The table below has 6 crystals of the CdI2 type that contain carbon in it. The columns are lattice parameter a, Drude plasma energy, c-axis product of resistivity and mean free path and density of states near the Fermi level. None of it is measured. It all comes from r2SCAN runs in the unnamed plane-wave code.

```
crystal,a (Å),Drude plasma energy (eV),c-axis product of resistivity and mean free path (×10⁻¹⁶ Ω m²),DOS within 0.2 eV of the Fermi level (states/eV per atom)
V2C,2.877,2.733,20.09,0.402
Ti2C,3.059,3.516,24.52,0.702
Nb2C,3.133,3.105,22.96,0.332
Hf2C,3.280,4.027,24.59,0.615
Sc2C,3.322,2.583,39.67,0.761
Zr2C,3.330,3.398,36.95,0.606
```

Put the lattice parameter a next to the c-axis product of resistivity and mean free path. Mostly, when one goes up, so does the other. But look at Nb2C and Ti2C. Nb2C has the larger lattice parameter a, 3.133 Å against 3.059 Å. Yet its c-axis product of resistivity and mean free path is smaller: 22.96 ×10⁻¹⁶ Ω m² against 24.52 ×10⁻¹⁶ Ω m².

Look at Ti2C 3.059 Å, Zr2C 3.330 Å, Hf2C 3.280 Å. One element walking down its group. The lattice parameter a changes direction along the way. The lattice parameter a runs from 2.877 Å for V2C up to 3.330 Å for Zr2C.